**Crystals of space group P6/mmm that contain phosphorus: calculated formation energy and lattice parameter a**

In this example we consider 6 crystals of space group P6/mmm that contain phosphorus. For each of them the formation energy and lattice parameter a were calculated at the PET-OMat-S level using UPET, and the results are collected in the following table.

| crystal | formation energy (eV/atom) | a (Å) |
|---|---|---|
| HfCo3P2 | −0.6699 | 4.972 |
| MoP2 | 0.4433 | 4.092 |
| ScCo3P2 | −0.7482 | 5.025 |
| LuCo3P2 | −0.7944 | 5.095 |
| ZrCo3P2 | −0.7159 | 4.988 |
| CrP2 | 0.4572 | 4.335 |

The table suggests an inverse connection between formation energy and lattice parameter a. Crystals with a higher formation energy usually show a smaller lattice parameter a. Not every crystal fits this picture. For CrP2 the formation energy is 0.4572 eV/atom, which is higher than the 0.4433 eV/atom of MoP2, but for MoP2 the lattice parameter a is 4.092 Å, and that of CrP2, 4.335 Å, is larger. The lattice parameter a ranges from 4.092 Å for MoP2 to 5.095 Å for LuCo3P2.